### Worked example with point defects in crystals that contain zinc and their maximum atomic spin moment, gap between filled and empty levels and substitution energy

For this exercise we took 6 point defects in crystals that contain zinc and calculated their maximum atomic spin moment, gap between filled and empty levels and substitution energy with r2SCAN, using VASP. The results are in the table.

```
crystal   crystal structure                      defect  max. spin moment of an atom (μB)  gap between filled and empty levels (eV)  substitution energy (eV)
InGaZnO4                R3m  Sr-doped, cell of 28 atoms                             0.078                                      0.00                       0.1
ZnS                wurtzite  Zr-doped, cell of 36 atoms                             1.159                                      0.10                       1.0
TiZnO3                  R3c  Cu-doped, cell of 40 atoms                             0.660                                      0.87                       2.1
Zn5Se2S3              I-4m2  Bi-doped, cell of 50 atoms                             0.308                                      0.23                       3.6
ZnO                wurtzite  Pt-doped, cell of 36 atoms                             1.244                                      0.63                       5.3
ZnF2                 rutile  Au-doped, cell of 24 atoms                             0.669                                      1.09                       5.6
```

The substitution energy and the gap between filled and empty levels tended to move together. Crystals whose substitution energy was higher mostly had a gap between filled and empty levels that was larger. Not all crystals followed this. Compared with Cu-doped TiZnO3, Bi-doped Zn5Se2S3 had a higher substitution energy, 3.6 eV against 2.1 eV, and still a smaller gap between filled and empty levels, 0.23 eV against 0.87 eV. The largest gap between filled and empty levels in the table belonged to Au-doped ZnF2, with 1.09 eV, and the smallest to Sr-doped InGaZnO4, with 0.00 eV.